Table of minimum direct gap and effective electron mass for crystals of four elements

Here are 17 crystals of four elements with their minimum direct gap and effective electron mass, calculated with PBEsol+D3 using SIESTA 5.4.2. Relaxation of the structures was done earlier, with r2SCAN. Only the mean atomic mass is not a result of the calculations, since it follows from the formula.

```
crystal            minimum direct gap (eV)  mean atomic mass (u)  electron mass (mₑ)
Cd6TeSe3S2 (Pm)                        0.4                 91.92               0.064
Zn3Hg2SeS4 (R3m)                       0.4                 80.45               0.077
Zn3CdHgSe5 (Imm2)                      0.6                 90.40               0.056
AlGaAg2Te4 (I-4)                       0.8                102.86               0.082
AlGaAg2Se4 (I-4)                       0.9                 78.54               0.104
AlGa3As3P (Cm)                         1.0                 61.49               0.080
AlGa2In3P6 (Pm)                        1.2                 58.06               0.103
Ga2In2GeO8 (C2/m)                      1.4                 43.82               0.229
AlGaAg2S4 (I-4)                        1.6                 55.09               0.187
La4SeS3O4 (Cm)                         1.7                 66.23               0.508
SiGe2SnO8 (C2/m)                       1.7                 35.00               0.254
RbSn2Sb3O12 (R-3)                      1.9                 48.90               0.382
Ga8GeSnO16 (P-1)                       2.0                 38.66               0.250
RbSn2As3O12 (R-3)                      2.5                 41.09               0.419
RbSn2N3O12 (R-3)                       2.5                 30.94               1.089
K2CaC2O6 (R-3m)                        4.4                 21.66               1.070
Ba3AsPO8 (R3m)                         4.5                 49.68               0.500
```

The largest effective electron mass belongs to RbSn2N3O12 (1.089 mₑ), while Zn3CdHgSe5 has the smallest (0.056 mₑ). There is a tendency for a larger minimum direct gap to come with a larger effective electron mass. Against this, Ga8GeSnO16 has a larger minimum direct gap than La4SeS3O4 (2.0 eV against 1.7 eV), while its effective electron mass is smaller: 0.250 mₑ against 0.508 mₑ.